For 7 films that contain oxygen, we calculated the electron affinity, ionisation energy and minimum direct gap with optB88-vdW, using CP2K, and gathered the results in the table. The atomic positions and cell shapes come from an earlier relaxation with r2SCAN.

\begin{tabular}{lrrrrr}
\hline
crystal & crystal structure & film & electron affinity (eV) & ionisation energy (eV) & minimum direct gap (eV) \\
\hline
Cs2O(11-20) & R-3m & 4.1 Å & 1.60 & 2.3 & 0.746 \\
GaCuO2(11-20) & R-3m & 7.4 Å & 4.37 & 4.9 & 0.524 \\
HfO2(100) & P4\_2/nmc & 5.3 Å & 2.50 & 5.2 & 2.666 \\
HfTiO4(100) & I-4m2 & 7.8 Å & 4.14 & 7.1 & 3.293 \\
NaSbO3(11-20) & R-3 & 8.0 Å & 5.22 & 7.2 & 1.940 \\
SrBi2O6(11-20) & P-31m & 11.2 Å & 6.43 & 7.2 & 0.801 \\
NaReO4(001) & I4\_1/a & 5.8 Å & 4.56 & 8.3 & 3.759 \\
\hline
\end{tabular}

Crystals with a larger electron affinity tend to have a higher ionisation energy as well, though not in every case. Not every crystal fits. SrBi2O6(11-20) has an electron affinity of 6.43 eV and NaReO4(001) one of 4.56 eV, so the electron affinity of SrBi2O6(11-20) is larger. Yet the ionisation energy of SrBi2O6(11-20) is lower: 7.2 eV against 8.3 eV.